Recorded below are the minimum direct gap, formation energy and mean nearest-neighbour distance of 9 crystals that contain hafnium. Every value was calculated with PBE using VASP.

```
crystal	structure	minimum direct gap (eV)	formation energy (eV/atom)	mean nearest-neighbour distance (Å)
ZrHfSiGeO8	I-4m2	4.71	-2.868	1.7745
Zr3HfO8	R-3m	3.69	-3.411	2.2050
HfSi2SnO8	C2	3.38	-2.561	1.6862
HfSiSn2O8	C2	3.10	-2.160	1.8169
LiHf2AlO6	Pmm2	2.74	-2.902	1.9757
Zr2HfSi3C6	P31m	0.95	-0.055	1.9613
Hf2Pt2SeS7	Cm	0.83	-0.877	2.4402
ZrHfSiGeS8	I-4	0.71	-0.827	2.2890
Cs4HfSnI12	R-3m	0.63	-1.225	3.1875
```

The largest mean nearest-neighbour distance belongs to Cs4HfSnI12 (3.1875 Å) and the smallest to HfSi2SnO8 (1.6862 Å). On the whole, the mean nearest-neighbour distance is smaller where the minimum direct gap is larger. An exception is Zr3HfO8: its minimum direct gap is larger than that of HfSiSn2O8 (3.69 eV against 3.10 eV), yet its mean nearest-neighbour distance is larger (2.2050 Å against 1.8169 Å).